Calculated maximum atomic spin moment and volume per atom of crystals of four elements

For 8 crystals of four elements, the maximum atomic spin moment and volume per atom were calculated with PBE+U in VASP. The values are given below. Values of mean atomic mass follow directly from the chemical formula. Whether each of these crystals can actually be made is not established by such calculations, and some are known only on paper.

```
crystal       structure  max. spin moment of an atom (μB)  volume per atom (Å³)  mean atomic mass (u)
K2Ta4Mn2O13        C2/m                              4.60                 14.89                  53.3
BaFe4PbO8          Imm2                              4.12                 15.70                  49.7
Ba5Cr3Fe2O14         Cm                              4.15                 14.65                  49.1
Rb2V2In2O7        P-31m                              1.89                 14.85                  47.3
La2AlFeO6         Fm-3m                              4.30                 11.62                  45.7
Rb3MnZn2F9     P6_3/mmc                              4.67                 15.85                  40.9
MnFeCu2O4          C2/c                              4.47                 10.77                  37.7
RbNaVO3            Cmcm                              1.06                 15.39                  34.6
```

The maximum atomic spin moment ranges from 1.06 μB for RbNaVO3 to 4.67 μB for Rb3MnZn2F9. The mean atomic mass is of no clear help in judging the maximum atomic spin moment for these crystals. Mean maximum atomic spin moment: 2.54 μB for the 3 crystals that contain rubidium, 4.33 μB for all others.